Listed below are 8 crystals of space group F-43m that contain oxygen together with their elastic constant C12, elastic constant C44, lattice parameter a and refractive index, each obtained from a PBEsol calculation in VASP 6.6.1.

| crystal | C12 (GPa) | C44 (GPa) | a (Å) | long-wavelength refractive index |
|---|---|---|---|---|
| SrLaTiAlO6 | 123.2 | 131 | 7.659 | 2.288 |
| CaMgAl4O8 | 155.5 | 102 | 8.292 | 1.803 |
| MgSc4ZnO8 | 119.7 | 91 | 8.721 | 2.069 |
| ZnGa4CdO8 | 152.4 | 91 | 8.503 | 2.095 |
| BaNaHfNbO6 | 84.1 | 83 | 8.106 | 2.260 |
| Sc4ZnCdO8 | 125.4 | 79 | 8.851 | 2.140 |
| MgIn4CdO8 | 116.7 | 64 | 9.089 | 2.114 |
| SiSn6O8 | 33.4 | 28 | 10.287 | 2.397 |

Of the crystals listed, SiSn6O8 has the largest lattice parameter a, at 10.287 Å, and SrLaTiAlO6 the smallest lattice parameter a, at 7.659 Å. Crystals with a higher elastic constant C44 tend, on the whole, to have a smaller lattice parameter a. MgSc4ZnO8 and BaNaHfNbO6 illustrate an exception: the elastic constant C44 of MgSc4ZnO8 (91 GPa) is higher than that of BaNaHfNbO6 (83 GPa), but the lattice parameter a of MgSc4ZnO8 (8.721 Å) is larger than that of BaNaHfNbO6 (8.106 Å).